### Calculated Debye temperature, shear modulus, Poisson's ratio and volume per atom for crystals of three elements

This table gives calculated Debye temperature, shear modulus, Poisson's ratio and volume per atom for 9 crystals of three elements. All values come from MACE-MPA-0 calculations that we run in MACE 0.3.16.

```
crystal	structure	elastic Debye temperature (K)	shear modulus (GPa)	Poisson's ratio	volume per atom (Å³)
Rb2PtH6	Fm-3m	175.0	7	0.3635	17.0
BaTiS3	R3m	252.3	19	0.3480	22.9
AlAgO2	I-42d	297.1	23	0.3922	13.2
Pt2PbO3	Cmmm	196.9	24	0.3765	16.0
Mg3HgO4	Cm	352.7	33	0.3442	13.5
Al8Cu3Ru	C222	419.6	45	0.3321	15.1
NiCu3Ir4	P2	336.8	91	0.3322	13.2
ZrGe3O8	Cmmm	643.2	104	0.2623	10.6
CrFeB8	P2/m	1143.8	201	0.2059	7.3
```

- CrFeB8 has the highest Debye temperature in the table (1143.8 K), and Rb2PtH6 has the lowest Debye temperature (175.0 K).
- Most crystals follow one pattern here: the higher the Debye temperature, the higher the shear modulus.
- Compared with Pt2PbO3, BaTiS3 goes against the trend. It has a higher Debye temperature, 252.3 K instead of 196.9 K, and still its shear modulus of 19 GPa is lower than the 24 GPa of Pt2PbO3.